# Calculated density of states near the Fermi level and defect formation energy for point defects in crystals that contain cadmium

For 9 point defects in crystals that contain cadmium, PBEsol calculations in VASP yield the density of states near the Fermi level and defect formation energy shown in the table.

\begin{tabular}{lrrrr}
\hline
crystal & crystal structure & defect & DOS within 0.4 eV of the Fermi level (states/eV per atom) & defect formation energy (eV) \\
\hline
Zr5CdPb3 & P6\_3/mcm & Cd-on-Pb antisite, cell of 36 atoms & 0.8 & 0.93 \\
CdNi3O4 & Pm-3m & Cd vacancy, cell of 31 atoms & 0.9 & 1.48 \\
Al4Cd & R-3m & Cd vacancy, cell of 34 atoms & 0.4 & 0.05 \\
Sc6InCd & P-6m2 & Cd interstitial, cell of 25 atoms & 1.2 & 1.95 \\
CdPbTe2 & R-3m & Te-on-Pb antisite, cell of 28 atoms & 0.3 & 1.35 \\
YCdPt & I4mm & Pt-on-Cd antisite, cell of 27 atoms & 0.4 & -1.03 \\
CdPt3 & Cu3Au type & Pt vacancy, cell of 31 atoms & 0.8 & 1.26 \\
Al8CdCu3 & Cmmm & Cd-on-Al antisite (next to 5 Al, 2 Cd and 2 Cu), cell of 24 atoms & 0.3 & 0.42 \\
RbCd4As3 & R-3m & Cd vacancy (3-fold site), cell of 31 atoms & 0.2 & 1.82 \\
\hline
\end{tabular}

At 1.95 eV, the defect formation energy of the Cd interstitial in Sc6InCd is the highest in the set. The Pt-on-Cd antisite in YCdPt has the lowest, -1.03 eV. We see no clear trend linking the density of states near the Fermi level to the defect formation energy in these data. Each defect is neutral, and its energy counts atoms as exchanged with the pure elements.